For 7 crystals that contain oxygen we list here the band gap and maximum atomic spin moment, which were obtained from calculations with PW91, carried out in SIESTA. The geometries on which these values rest were obtained earlier by relaxation with PBE.

```json
[
  {"crystal": "La2NiSiO6", "structure": "P-1", "band gap (eV)": 1.165, "max. spin moment of an atom (μB)": 1.6},
  {"crystal": "NiAs2O6", "structure": "P-31m", "band gap (eV)": 1.050, "max. spin moment of an atom (μB)": 1.6},
  {"crystal": "MnFeP2O6", "structure": "R3", "band gap (eV)": 0.904, "max. spin moment of an atom (μB)": 4.4},
  {"crystal": "Li2V3MnO8", "structure": "R3m", "band gap (eV)": 0.309, "max. spin moment of an atom (μB)": 4.3},
  {"crystal": "MgCdCo4O6", "structure": "P3m1", "band gap (eV)": 0.000, "max. spin moment of an atom (μB)": 2.6},
  {"crystal": "BaSrZrMnO6", "structure": "Pmmm", "band gap (eV)": 0.000, "max. spin moment of an atom (μB)": 2.8},
  {"crystal": "GaCuO2", "structure": "P3m1", "band gap (eV)": 0.000, "max. spin moment of an atom (μB)": 0.0}
]
```

In this table the band gap does not follow the maximum atomic spin moment in any evident manner.